The following table gives calculated work function and maximum atomic spin moment for 8 films that contain chromium. The calculations used r2SCAN as implemented in the unnamed code. The crystal structures were relaxed beforehand with PBEsol.

| crystal | crystal structure | film | work function (eV) | max. spin moment of an atom (μB) |
|---|---|---|---|---|
| MnCrNiPd(110) | – | 8 Å, Cr at the surface | 4.4 | 3.7 |
| Li10V3Cr2Al5O20(100) | – | 10 Å, Cr at the surface | 3.6 | 2.6 |
| Nb4CrN5(001) | I4/mmm | 11.0 Å | 3.1 | 2.5 |
| Ti3Cr2N5(100) | C2/m | 17.0 Å | 3.7 | 2.1 |
| ZrTi3CrN5(110) | I4mm | 8.6 Å | 2.7 | 2.7 |
| CrCoSi2(001) | P2_1 | 4.5 Å | 4.1 | 2.9 |
| Mn2CrFePd2Si2(110) | – | 8 Å, Cr at the surface | 4.4 | 4.0 |
| CrTe(11-20) | NiAs type | 8.1 Å | 4.3 | 3.7 |

The maximum atomic spin moment is largest for Mn2CrFePd2Si2(110), with 4.0 μB, and smallest for Ti3Cr2N5(100), with 2.1 μB. In most pairs of crystals, the one whose maximum atomic spin moment is larger also has the larger work function. ZrTi3CrN5(110) has a larger maximum atomic spin moment than Ti3Cr2N5(100) (2.7 μB against 2.1 μB), yet its work function is smaller, at 2.7 eV against 3.7 eV. Averaged over the 3 crystals that contain nitrogen, the maximum atomic spin moment is 2.4 μB, compared with 3.4 μB for the remaining entries.